Results for crystals of space group P1, volume per atom and formation energy

Below are the volume per atom and formation energy for 14 crystals of space group P1, calculated with PBE as implemented in VASP 6.6.1. Unlike the other columns, the mean atomic mass is simply worked out from the formula.

\begin{tabular}{lrrr}
\hline
crystal & volume per atom (Å³) & mean atomic mass (u) & formation energy (eV/atom) \\
\hline
Si5C7 & 9.35 & 19 & 0.703 \\
Si10GeSn8C & 24.69 & 66 & 0.213 \\
Si10Ge5Sn & 22.34 & 48 & 0.055 \\
TeSe8 & 30.05 & 84 & 0.001 \\
MnBeFeNi & 10.43 & 45 & -0.013 \\
In5BAs4P2 & 26.59 & 79 & -0.061 \\
AlGaIn8As4P6 & 26.38 & 75 & -0.266 \\
AlGa3In2AsP5 & 23.02 & 58 & -0.366 \\
Al5Sb2AsP2 & 24.75 & 52 & -0.383 \\
Zn4Si2GeSnN8 & 11.64 & 39 & -0.411 \\
HfZn4Si2GeN8 & 11.63 & 43 & -0.636 \\
YScIn2N4 & 13.13 & 52 & -0.723 \\
Ba4Sn3PbS8 & 30.81 & 86 & -1.320 \\
W2MoTeO12 & 13.77 & 49 & -1.735 \\
\hline
\end{tabular}

Looking at the volume per atom, the extremes are Ba4Sn3PbS8 at 30.81 Å³ and Si5C7 at 9.35 Å³. As a rough rule in this table, the mean atomic mass is higher for crystals whose volume per atom is larger, although not every pair follows it. One pair that goes against the trend is Si10Ge5Sn and YScIn2N4. The volume per atom is 22.34 Å³ for Si10Ge5Sn and 13.13 Å³ for YScIn2N4, while the mean atomic mass is 48 u and 52 u, so the mean atomic mass of Si10Ge5Sn is lower despite its larger volume per atom. The mean volume per atom is 12.13 Å³ over the 3 crystals that contain nitrogen and 22.02 Å³ over the others.